## Exercise: work function and density of states near the Fermi level of films with (110) faces that contain selenium

This exercise uses calculated data for 6 films with (110) faces that contain selenium. The table gives work function and density of states near the Fermi level, obtained with LDA in VASP 6.6.1. Before these calculations, all structures had been relaxed with PBE.

| crystal | crystal structure | film | work function (eV) | DOS within 0.2 eV of the Fermi level (states/eV per atom) |
|---|---|---|---|---|
| PdSe2(110) | Pa-3 | 4.4 Å | 5.20 | 0.63 |
| Sc3PSe2(110) | – | 12 Å, P at the surface | 4.01 | 0.62 |
| Sc3TeSe2(110) | – | 12 Å, Te at the surface | 3.81 | 0.61 |
| ScSe(110) | – | 12 Å, Se at the surface | 3.45 | 0.60 |
| Sc3Se2S(110) | – | 12 Å, S at the surface | 3.24 | 0.60 |
| InSe(110) | rock salt | 4.2 Å | 5.24 | 0.54 |

The highest density of states near the Fermi level in the table belongs to PdSe2(110), at 0.63 states/eV per atom. The lowest belongs to InSe(110), at 0.54 states/eV per atom. Now we compare the density of states near the Fermi level with the work function. In this table, no clear relation between them can be seen.